# Density, band gap and volume per atom for a set of crystals of three elements

Calculations with SCAN in GPAW supply the density, band gap and volume per atom of 14 crystals of three elements, and these values make up the table below. Unlike the other columns, the mean atomic mass is not calculated but obtained from the formula of each crystal.

| crystal | density (g/cm³) | band gap (eV) | mean atomic mass (u) | volume per atom (Å³) |
|---|---|---|---|---|
| Al2SbP (P-4m2) | 3.505 | 0.902 | 51.7 | 24.5 |
| LiScS2 (R-3m) | 2.692 | 1.940 | 29.0 | 17.9 |
| LiZnP (half-Heusler) | 3.720 | 1.580 | 34.4 | 15.4 |
| Au2GeS3 (Imm2) | 6.926 | 0.000 | 93.8 | 22.5 |
| Y2Se2S (P-6m2) | 4.125 | 1.179 | 73.6 | 29.6 |
| BaZrO3 (cubic perovskite) | 6.215 | 3.749 | 55.3 | 14.8 |
| Si2GeC (P-4m2) | 3.868 | 0.000 | 35.2 | 15.1 |
| AlAuSe2 (I-42d) | 6.622 | 0.471 | 95.5 | 23.9 |
| LaAlO3 (cubic perovskite) | 6.519 | 3.999 | 42.8 | 10.9 |
| Rb2Sn2O3 (R-3m) | 4.706 | 1.307 | 65.2 | 23.0 |
| Au2GeS3 (Cc) | 6.878 | 0.826 | 93.8 | 22.6 |
| KGaS2 (I-42d) | 2.861 | 3.090 | 43.2 | 25.1 |
| TiCoAs (half-Heusler) | 7.071 | 1.553 | 60.6 | 14.2 |
| KNbO3 (R3m) | 4.635 | 3.048 | 36.0 | 12.9 |

Among these crystals, TiCoAs has the highest density and LiScS2 the lowest. A higher density is generally accompanied by a higher mean atomic mass in this table.

One exception is LaAlO3. Its density of 6.519 g/cm³ exceeds the 4.125 g/cm³ of Y2Se2S, while its mean atomic mass, at 42.8 u, is lower than that of Y2Se2S, at 73.6 u. Density is the mean atomic mass divided by the volume per atom. For Y2Se2S the mean atomic mass is larger than for LaAlO3, but the volume per atom is also larger, 29.6 Å³ against 10.9 Å³, and by enough to make Y2Se2S the less dense crystal. If we separate the 3 crystals that contain gold from the rest, we find a mean density of 6.809 g/cm³ for them and of 4.538 g/cm³ for the others.